Calculated density of states near the Fermi level and Fermi velocity of crystals of two elements

The table below lists the calculated density of states near the Fermi level and Fermi velocity of 8 crystals of two elements, obtained with revPBE in PySCF. These values were computed on structures relaxed beforehand with PBE. Mean atomic masses need no calculation of this kind, since they follow from the formula.

| crystal | structure | DOS within 0.2 eV of the Fermi level (states/eV per atom) | mean Fermi velocity (×10⁵ m/s) | mean atomic mass (u) |
|---|---|---|---|---|
| ZnPt3 | Cu3Au type | 0.96 | 3.875 | 162.7 |
| AgPb | CsCl type | 0.35 | 11.386 | 157.5 |
| AgSn | Pmmn | 0.39 | 9.311 | 113.3 |
| Ag3Pd | I4/mmm | 0.29 | 10.229 | 107.5 |
| HoS | rock salt | 2.07 | 1.209 | 98.5 |
| ZrS | rock salt | 0.71 | 7.843 | 61.6 |
| YS | rock salt | 0.45 | 8.909 | 60.5 |
| ScS | rock salt | 0.54 | 7.215 | 38.5 |

Next, set density of states near the Fermi level against Fermi velocity. On the whole, the crystals with a higher density of states near the Fermi level are those with a lower Fermi velocity. Against the tendency, AgPb combines a higher density of states near the Fermi level than Ag3Pd (0.35 states/eV per atom against 0.29 states/eV per atom) with a Fermi velocity that is higher (11.386 ×10⁵ m/s against 10.229 ×10⁵ m/s). Among the crystals, 3 contain silver. Their mean density of states near the Fermi level is 0.34 states/eV per atom, while that of the others is 0.95 states/eV per atom. The density of states near the Fermi level ranges from 0.29 states/eV per atom for Ag3Pd up to 2.07 states/eV per atom for HoS.